### Values of defect formation energy and maximum shift of a host atom for a set of point defects in crystals that contain tungsten

Here are 11 point defects in crystals that contain tungsten with their defect formation energy and maximum shift of a host atom, calculated with PET-MAD-S 1.6 using UPET 0.3.1.

```
crystal	crystal structure	defect	defect formation energy (eV)	max. shift of a host atom (Å)
IrWO5	Amm2	Li interstitial, cell of 29 atoms	-2.684	1.140
Ta8W	I4/mmm	N interstitial, cell of 28 atoms	-2.889	0.374
TiWC	P3m1	W interstitial, cell of 28 atoms	8.243	0.274
TiW	Cmmm	Ti vacancy, cell of 31 atoms	2.930	0.170
Ir3W	P6_3/mmc	N interstitial, cell of 25 atoms	2.998	0.158
WS2	–	S-on-W antisite, sheet, cell of 36 atoms	7.244	0.096
WMoSi4	P2	Mo vacancy (site 1 of 3), cell of 35 atoms	2.761	0.094
Ta2W2MoN5	P3m1	Ta vacancy (site 1 of 2), cell of 39 atoms	-0.465	0.093
WMoS4	–	S-on-W antisite, sheet, cell of 36 atoms	5.795	0.093
TaW2CN2	P3m1	N vacancy (next to 3 Ta and 3 W), cell of 23 atoms	2.056	0.053
AgW3	Cu3Au type	W-on-Ag antisite, cell of 32 atoms	2.497	0.027
```

The maximum shift of a host atom and the defect formation energy don't seem to be related in any clear way here. The Li interstitial in IrWO5 has the largest maximum shift of a host atom in the table, at 1.140 Å, and the W-on-Ag antisite in AgW3 the smallest, at 0.027 Å.

The defect energies are for neutral defects, with atoms exchanged with the pure elements.